Exercise: comparing electron affinity, ionisation energy and maximum atomic spin moment across films that contain oxygen

The values in the table are not measured but calculated: electron affinity, ionisation energy and maximum atomic spin moment for 10 films that contain oxygen, obtained with r2SCAN in the unnamed code. The structures were not relaxed with the same method: that step was done earlier with PBE.

```
crystal,crystal structure,film,electron affinity (eV),ionisation energy (eV),max. spin moment of an atom (μB)
Mg3Zn4Co2O9(010),–,"15 Å, Co at the surface",4.570,5.31,2.378
MgCoO2(100),Pmn2_1,8.2 Å,3.101,3.98,2.426
La2AlFeO6(11-20),R-3,11.1 Å,4.107,5.49,3.899
Cu2P2O7(110),C2/m,10.4 Å,6.253,6.94,0.729
Ni2O3(0001),R-3c,4.4 Å,4.762,5.65,1.429
VO2(001),rutile,4.3 Å,5.103,5.34,0.733
Li2VO3(010),Cc,4.2 Å,2.638,3.43,0.703
TiVO4(100),I-4m2,7.5 Å,4.775,4.79,0.843
NaFeO2(11-20),R-3m,9.2 Å,2.978,3.61,3.887
TiTaO4(110),I4_1md,4.8 Å,4.052,4.19,0.591
```

Looking down the maximum atomic spin moment column, the largest value belongs to La2AlFeO6(11-20) (3.899 μB) and the smallest to TiTaO4(110) (0.591 μB). The maximum atomic spin moment does not follow the electron affinity in any clear way for these crystals. Look at La2AlFeO6(11-20) (electron affinity 4.107 eV, maximum atomic spin moment 3.899 μB) and TiTaO4(110) (electron affinity 4.052 eV, maximum atomic spin moment 0.591 μB): close in the one, clearly apart in the other. The 3 crystals that contain vanadium have a mean maximum atomic spin moment of 0.760 μB. The others have a mean of 2.191 μB.